## Computed elastic constant C44, elastic constant C12 and formation energy for crystals that contain chlorine

For 8 crystals that contain chlorine, the elastic constant C44, elastic constant C12 and formation energy were calculated with PBEsol using VASP 6.6.1 and are given below. Mean atomic masses are obtained from the chemical formula, not from the calculations.

| crystal | C44 (GPa) | C12 (GPa) | formation energy (eV/atom) | mean atomic mass (u) |
|---|---|---|---|---|
| CaClF (P4/nmm) | 34.12 | 36.49 | −3.2345 | 31.5 |
| La2Br3Cl3 (P-6) | 25.10 | 18.20 | −2.3496 | 78.0 |
| Cs2BrCl (Heusler) | 7.51 | 8.62 | −1.9389 | 95.3 |
| Cs2YAgCl6 (P4/mmm) | 6.42 | 15.86 | −1.8551 | 67.5 |
| SrCaPCl (P4/mmm) | 22.62 | 30.28 | −1.6113 | 48.5 |
| Mg4AsCl5 (P-62m) | 15.82 | 38.45 | −1.4608 | 34.9 |
| KPbCl3 (cubic perovskite) | 3.24 | 7.33 | −1.4289 | 70.5 |
| Cs2ReCl6 (Fm-3m) | 7.51 | 8.17 | −1.3859 | 73.9 |

Crystals with a higher elastic constant C12 mostly have a higher elastic constant C44 as well. The tendency fails for Mg4AsCl5 and La2Br3Cl3. Although Mg4AsCl5 has the higher elastic constant C12, 38.45 GPa against 18.20 GPa, its elastic constant C44 of 15.82 GPa is lower than the 25.10 GPa of La2Br3Cl3. Crystals that contain caesium, 3 in this table, reach a mean elastic constant C44 of 7.15 GPa. The remaining crystals have a mean of 20.18 GPa.